Results for crystals that contain iron: net spin moment per atom and volume per atom

Calculations with PBEsol in VASP gave the net spin moment per atom and volume per atom of 7 crystals that contain iron, which are listed in the table. Mean atomic masses were taken from the chemical formulas, not from the calculations.

| crystal | structure | mean atomic mass (u) | net moment per atom (μB) | volume per atom (Å³) |
|---|---|---|---|---|
| FePb | P6/mmm | 131.5 | 1.12 | 19.1 |
| MnFe3N | P4/mmm | 47.3 | 1.63 | 10.3 |
| FeMo | CsCl type | 75.9 | 0.92 | 13.1 |
| FeNi3B4 | Pm | 34.4 | 0.06 | 7.8 |
| Fe3Co2 | I4/mmm | 57.1 | 2.26 | 11.0 |
| FeNiP | P-62m | 48.5 | 0.39 | 10.6 |
| FeCoAu | Pmm2 | 103.9 | 1.49 | 13.1 |

Where the volume per atom was larger, the mean atomic mass was usually higher too. Across the table, the volume per atom ranged from 7.8 Å³ for FeNi3B4 to 19.1 Å³ for FePb.